Calculations with PBEsol in VASP gave the formation energy, mean nearest-neighbour distance and density of 14 crystals of space group Fmm2 that contain tin, which are collected in the table below. Unlike the other columns, the mean atomic mass was taken from the formula rather than calculated.

```
crystal       mean atomic mass (u)  formation energy (eV/atom)  mean nearest-neighbour distance (Å)  density (g/cm³)
AlCu2Sn3                        85                      0.0043                                 2.74            7.490
Ag2HgSnTe2S2                   107                     -0.1409                                 2.57            6.296
SiGe2Sn                         73                      0.1505                                 2.46            4.628
Al3Cu2Sn                        54                     -0.0957                                 2.58            5.715
Ag12Sn3Sb                      111                     -0.0374                                 2.92           10.067
Au2HgSnTe2S2                   129                     -0.0621                                 2.55            7.689
ZnCu2SnSe2S2                    67                     -0.4196                                 2.33            5.268
Au12Sn3Sb                      178                     -0.0541                                 2.91           15.914
Si3SnO8                         28                     -2.4552                                 1.64            2.283
Cu12Sn3Sb                       78                     -0.0064                                 2.60            9.235
SnPb3TeSe2S                    132                     -0.4549                                 2.98            7.714
CoCu2SnS4                       54                     -0.3421                                 2.25            4.827
Ag12SnSb3                      111                     -0.0036                                 2.91            9.977
NiAg10PdSn4                    107                     -0.0707                                 2.81           10.245
```

No crystal in the table exceeded SnPb3TeSe2S in mean nearest-neighbour distance (2.98 Å), and none fell below Si3SnO8 (1.64 Å). A larger mean nearest-neighbour distance was usually found in the crystals whose density was higher. Compared with SnPb3TeSe2S, NiAg10PdSn4 had a higher density, 10.245 g/cm³ against 7.714 g/cm³, and yet a smaller mean nearest-neighbour distance, 2.81 Å against 2.98 Å, contrary to the tendency.